For 7 films with (010) faces that contain selenium, the band gap and surface energy were calculated with PBE in VASP and collected in the table below.

| crystal | crystal structure | film | band gap (eV) | surface energy (J/m²) |
|---|---|---|---|---|
| Zn3CdHg2Se6(010) | Cm | 19.0 Å | 0.6 | 0.155 |
| Ge3TeSeS(010) | Cm | 8.0 Å | 0.8 | 0.167 |
| Na2Au2TeSe(010) | Amm2 | 4.7 Å | 0.7 | 0.177 |
| Sb4Te5Se(010) | Cm | 8.5 Å | 0.9 | 0.209 |
| BaPSe3(010) | P2_1/c | 12.2 Å | 0.0 | 0.375 |
| Pb3TeSe2(010) | C2/m | 6.7 Å | 0.0 | 0.436 |
| Sc2Se3(010) | Pnma | 5.7 Å | 1.3 | 0.530 |

The band gap of a crystal here gave no useful indication of its surface energy. Of the crystals listed, Sc2Se3(010) had the highest surface energy, 0.530 J/m², and Zn3CdHg2Se6(010) had the lowest surface energy, 0.155 J/m².